# Results for films with (100) faces that contain antimony: surface energy and density of states near the Fermi level

Using VASP at the r2SCAN level, we obtain the surface energy and density of states near the Fermi level of 9 films with (100) faces that contain antimony, listed in the table.

| crystal | crystal structure | film | surface energy (J/m²) | DOS within 0.2 eV of the Fermi level (states/eV per atom) |
|---|---|---|---|---|
| GaSb(100) | I-4m2 | 8.2 Å | 0.5 | 0.4 |
| SrCu2Sb2(100) | P4/nmm | 9.0 Å | 0.7 | 0.4 |
| Mg2Cu2SnSb(100) | Pmn2_1 | 6.5 Å | 1.0 | 0.5 |
| LaPd2Sb2(100) | P4/nmm | 9.3 Å | 0.8 | 0.5 |
| PaSb2(100) | P4/nmm | 10.7 Å | 1.1 | 0.8 |
| ThSb2(100) | P4/nmm | 6.5 Å | 1.1 | 0.8 |
| YScSb(100) | P4/nmm | 10.7 Å | 1.2 | 1.1 |
| La2Sb(100) | I4/mmm | 9.1 Å | 0.8 | 1.2 |
| Zr2Sb(100) | I4/mmm | 4.1 Å | 1.6 | 1.3 |

Zr2Sb(100) gives the highest surface energy, 1.6 J/m². At the other end, GaSb(100) gives 0.5 J/m². In most cases a higher surface energy comes with a higher density of states near the Fermi level. A case that does not fit is the comparison of PaSb2(100) (surface energy 1.1 J/m², density of states near the Fermi level 0.8 states/eV per atom) with La2Sb(100) (surface energy 0.8 J/m², density of states near the Fermi level 1.2 states/eV per atom), where the higher surface energy is accompanied by a lower density of states near the Fermi level.